## Electron affinity and band gap in films that contain zinc

The following table contains calculated electron affinity and band gap for 11 films that contain zinc. The calculations used PBE+D3(BJ) as implemented in Quantum ESPRESSO 7.5. The crystal structures were relaxed beforehand with PBE, a different method from the one used for these values.

| crystal | crystal structure | film | electron affinity (eV) | band gap (eV) |
|---|---|---|---|---|
| MgZn4S5(11-20) | – | 8 Å, S at the surface | 3.532 | 2.65 |
| Mg2Zn8Te5S5(11-20) | – | 8 Å, Te at the surface | 3.332 | 2.27 |
| MgZnO2(11-20) | P3m1 | 4.9 Å | 3.495 | 2.21 |
| Zn2TeSe(11-20) | P3m1 | 6.3 Å | 3.592 | 2.05 |
| ZnCd2S3(100) | I-4m2 | 8.1 Å | 4.205 | 1.77 |
| Zn3TeSe2(10-10) | – | 10 Å, Te at the surface | 3.838 | 1.09 |
| ZnGeN2(100) | Pna2_1 | 13.8 Å | 4.447 | 1.01 |
| Zn3Se2O(10-10) | – | 10 Å, O at the surface | 4.564 | 0.92 |
| ZnCdHgTe3(010) | Imm2 | 11.4 Å | 4.170 | 0.89 |
| ZnSnO3(100) | C2/m | 19.0 Å | 5.534 | 0.57 |
| ZnSnN2(11-20) | R3m | 6.8 Å | 4.954 | 0.27 |

In general, the electron affinity is smaller where the band gap is larger. Contrary to this tendency, the electron affinity of ZnGeN2(100) (4.447 eV) is larger than that of ZnCdHgTe3(010) (4.170 eV), even though the band gap of ZnGeN2(100) (1.01 eV) is larger than that of ZnCdHgTe3(010) (0.89 eV).